Calculated minimum direct gaps of crystals of three elements

Here we look at 9 crystals of three elements. Their minimum direct gaps, given in the table, come from calculations with G0W0@PBE carried out in VASP. Before these calculations, the structures were relaxed with PBEsol, a different method. Note that the column for the mean atomic mass comes from the formula alone and not from the calculations.

\begin{tabular}{lrr}
\hline
crystal & mean atomic mass (u) & minimum direct gap (eV) \\
\hline
AlIn2As3 (I-4m2) & 80.23 & 0.986 \\
KAlF4 (Cmmm) & 23.68 & 11.002 \\
Zn3CdS4 (P3m1) & 54.60 & 2.704 \\
NaYSe2 (R-3m) & 67.46 & 4.065 \\
LiAlH4 (I4\_1/a) & 6.33 & 5.632 \\
Na3PS4 (I-43m) & 28.52 & 3.950 \\
GaAlP2 (Pmn2\_1) & 39.66 & 2.178 \\
Ga4AsP3 (P-43m) & 55.84 & 1.797 \\
GeSiC2 (R3m) & 31.18 & 3.556 \\
\hline
\end{tabular}

If we order the crystals by minimum direct gap, the mean atomic mass mostly decreases along the list, so a larger minimum direct gap tends to come with a lower mean atomic mass. A case that runs against it is NaYSe2, whose minimum direct gap of 4.065 eV exceeds the 2.178 eV of GaAlP2, while its mean atomic mass of 67.46 u is higher than the value for GaAlP2, 39.66 u.